## Table of minimum direct gap, ionisation energy and electron affinity for films with (001) faces that contain oxygen

For 8 films with (001) faces that contain oxygen, I calculated the minimum direct gap, ionisation energy and electron affinity with rSCAN in VASP 6.6.1, and the results are in the table below. Relaxation of the structures was done earlier, with r2SCAN.

```
crystal       crystal structure    film  minimum direct gap (eV)  ionisation energy (eV)  electron affinity (eV)
MgO(001)              rock salt  10.5 Å                    4.268                   5.536                    1.27
LiScO2(001)            P4_12_12   6.6 Å                    3.825                   5.264                    1.44
MgHf2O5(001)               Cmcm  10.4 Å                    4.333                   5.709                    1.58
BaWO4(001)               I4_1/a  12.5 Å                    4.985                   7.277                    2.29
AgReO4(001)              I4_1/a  11.6 Å                    2.374                   7.425                    5.22
Ag2CO3(001)              P2_1/m  14.8 Å                    1.162                   6.555                    5.45
GeO2(001)              P4_12_12  10.8 Å                    2.725                   8.404                    5.68
SnO2(001)                  Pbcn  10.5 Å                    1.090                   7.606                    6.52
```

Broadly speaking, a crystal with a larger electron affinity also has a higher ionisation energy, but the pattern is not strict. LiScO2(001) doesn't follow this. Its electron affinity is larger than that of MgO(001) (1.44 eV against 1.27 eV), yet its ionisation energy, 5.264 eV, is lower than the 5.536 eV of MgO(001). In terms of electron affinity, the range runs from 1.27 eV for MgO(001) up to 6.52 eV for SnO2(001).